Results for gallium-doped crystals that contain sulfur: gap between filled and empty levels and substitution energy

The table below covers 7 gallium-doped crystals that contain sulfur. Its columns give the gap between filled and empty levels and substitution energy. None of these values was measured. They come from r2SCAN calculations in VASP 6.6.1.

| crystal | crystal structure | defect | gap between filled and empty levels (eV) | substitution energy (eV) |
|---|---|---|---|---|
| HgS | zinc blende | Ga-doped, cell of 54 atoms | 0.00 | −1.1 |
| Cu2HgSnS4 | I-42m | Ga-doped, cell of 32 atoms | 0.00 | −0.8 |
| CuSbS2 | Pnma | Ga-doped, cell of 32 atoms | 0.94 | −0.6 |
| InS | Pnnm | Ga-doped, cell of 32 atoms | 1.86 | 0.1 |
| Rb4Ni3Pd3S8 | C2 | Ga-doped, cell of 36 atoms | 0.40 | 0.8 |
| Mg2Zn4Te3S3 | Cm | Ga-doped, cell of 36 atoms | 0.00 | 1.5 |
| MnS | I-4m2 | Ga-doped, cell of 32 atoms | 0.23 | 1.8 |

The gap between filled and empty levels and the substitution energy do not follow each other in any clear way in this set.

The defect energies are for neutral defects, with atoms exchanged with the pure elements.